## Point defects in crystals that contain sulfur compared by defect formation energy and maximum gap near the Fermi level

Here are 15 point defects in crystals that contain sulfur, each with its defect formation energy and maximum gap near the Fermi level. None of these numbers is measured. They come from PBE+D3(BJ) calculations that I ran in Quantum ESPRESSO 7.5.

```
crystal,crystal structure,defect,defect formation energy (eV),max. gap near the Fermi level (eV)
InS,P-6m2,"S interstitial, cell of 33 atoms",2.73,0.59
SiSnSe2S2,Pm,"S vacancy (next to 1 Si and 2 Sn), cell of 23 atoms",1.63,0.39
In2SeS,P-3m1,"Se vacancy, cell of 31 atoms",2.10,0.52
Sb2SeSI2,P2_1/m,"Se-on-S antisite, cell of 24 atoms",0.22,1.33
Al2SeS,R3m,"S-on-Se antisite, cell of 28 atoms",-0.61,1.29
In4TeSe2S,P3m1,"Te-on-Se antisite (site 1 of 2), cell of 32 atoms",0.48,0.30
SbSI,Pnma,"Sb vacancy, cell of 23 atoms",3.73,1.39
Ga4SeS3,P3m1,"Ga interstitial, cell of 33 atoms",1.74,1.05
GaInS2,P-6m2,"In-on-Ga antisite, cell of 32 atoms",0.26,1.04
Sb2S3,C2/m,"S vacancy (2-fold site), cell of 29 atoms",1.09,0.41
Al4Se3S,P3m1,"Cu interstitial, cell of 33 atoms",1.05,0.72
Bi3SbTe5S,Pm,"Te vacancy (site 5 of 5), cell of 29 atoms",1.47,0.24
Be3CS,P3m1,"Be vacancy (6-fold site), −1.2% biaxial strain in the (0001) plane, cell of 34 atoms",2.09,1.48
Sn2Se3S,P3m1,"S vacancy, cell of 23 atoms",1.61,0.32
Sn2SeS3,P3m1,"Sn vacancy (next to 3 S and 3 Se), cell of 23 atoms",2.84,0.62
```

Of all the crystals in the table, the Be vacancy in Be3CS has the largest maximum gap near the Fermi level, 1.48 eV. The smallest maximum gap near the Fermi level, 0.24 eV, belongs to the Te vacancy in Bi3SbTe5S. In this table I find no clear connection between the defect formation energy and the maximum gap near the Fermi level. If I separate the 3 crystals that contain tin from the others, their mean maximum gap near the Fermi level comes to 0.44 eV, compared with 0.86 eV. With a defect formation energy of 2.10 eV for the Se vacancy in In2SeS and 2.09 eV for the Be vacancy in Be3CS, the two are nearly alike in that respect. Their maximum gaps near the Fermi level, 0.52 eV and 1.48 eV, are not. Each defect is neutral, and its energy is given for atoms exchanged with the pure elements.